The table below gives the Debye temperature, density, minimum optical phonon frequency and mean nearest-neighbour distance of 17 crystals that contain iron, all calculated with EAM in LAMMPS.

```
crystal,structure,elastic Debye temperature (K),density (g/cm³),min. optical phonon at Γ (cm⁻¹),mean nearest-neighbour distance (Å)
FeNi2,Pmmm,577.3,9.17,128,2.440
Fe9CoPdPt,Pm,410.4,10.14,91,2.460
Fe8Co7Pd,P4/mmm,401.2,8.65,54,2.462
Fe2Ni9Pt,Cmmm,394.3,10.40,69,2.474
FeNi6,C2/m,441.9,8.81,125,2.490
FeCo2Ni4Cu,Pmm2,419.3,8.78,148,2.499
FeNi6Pt,Fm-3m,381.2,11.31,90,2.502
Fe2Co3Ni3,Pmc2_1,395.8,8.63,57,2.503
Fe2Co3Ni3,P4mm,395.3,8.63,147,2.507
Fe2Co3Ni3,P-4m2,394.9,8.63,147,2.509
Fe5Ni2Pt3,P4/mmm,273.1,13.43,49,2.525
Fe2CoNi4Pd,C2/m,373.7,9.06,98,2.549
FeCu3,P4/mmm,320.0,8.61,118,2.550
Fe2Ni6Pd3Pt,Pmm2,314.0,10.95,76,2.552
Fe2CoPd,P2/m,324.8,9.29,77,2.589
Fe2Pd3Pt3,P4mm,300.3,15.19,89,2.679
FeAgPd6,P4/mmm,283.4,11.41,95,2.705
```

As a rule, though not without exceptions, the crystals whose Debye temperature is higher have the smaller mean nearest-neighbour distance. One exception is Fe2CoPd: its Debye temperature of 324.8 K is higher than the 273.1 K of Fe5Ni2Pt3, but its mean nearest-neighbour distance, 2.589 Å, is larger than that of Fe5Ni2Pt3, 2.525 Å. It should be borne in mind that calculations of this sort cannot establish whether all of these crystals can be made. Some exist only on paper.